This table covers 12 crystals of four elements. Its columns give the formation energies, computed with PBE+D3(BJ) using GPAW. One column is different. The mean atomic mass comes from the formula, not from the calculations.

```
crystal             formation energy (eV/atom)  mean atomic mass (u)
B4AsPN2 (Imm2)                            0.47                  22.1
Si2GePb3Cl18 (R32)                       -1.11                  57.9
GaCuSeS (P3m1)                           -0.21                  61.1
VMo3Se3S5 (P3m1)                         -0.89                  61.3
VMoTeS3 (Pmn2_1)                         -0.81                  61.8
ZrHfTa2S8 (P2/m)                         -1.41                  74.0
InAgSeS (P3m1)                           -0.30                  83.4
GaSb3Te3Se3 (Cm)                         -0.14                 105.5
Pt4Te2Se3S3 (P3m1)                        0.03                 114.1
La3Sc2GaTe9 (P31m)                       -1.00                 115.0
WMoTe2Se2 (Pmn2_1)                       -0.34                 115.5
In2Bi2Te3Se3 (Cm)                        -0.24                 126.7
```

The mean atomic mass and the formation energy do not track each other here. Knowing one tells you little about the other. B4AsPN2 has the highest formation energy here, 0.47 eV/atom. ZrHfTa2S8 has the lowest, -1.41 eV/atom.